Here we look at 10 crystals that contain niobium. For each one, the table gives the bulk modulus and c-axis product of resistivity and mean free path, calculated with PBEsol using the unnamed code.

```
crystal,structure,bulk modulus (GPa),c-axis product of resistivity and mean free path (×10⁻¹⁶ Ω m²)
NbW2CN2,P-6m2,386.09,12.97
NbW2CN2,P3m1,375.17,15.67
NbMo2CN2,P-6m2,365.95,16.74
Nb2VC3,P-3m1,317.97,8.76
TaNbVN3,P-6,304.46,28.90
NbWC,P4/nmm,295.49,7.66
NbWC,R3m,273.70,8.25
NbAlC2,R-3m,252.26,17.34
NbAlRhRu,P4mm,228.02,11.56
NbNiGe,P6_3mc,183.67,9.27
```

Among these crystals, the bulk modulus is highest for NbW2CN2 (P-6m2), where it reaches 386.09 GPa. It is lowest for NbNiGe, at 183.67 GPa. Sorting the crystals by c-axis product of resistivity and mean free path does not bring any order into the bulk modulus. In this table, the two properties are not clearly related.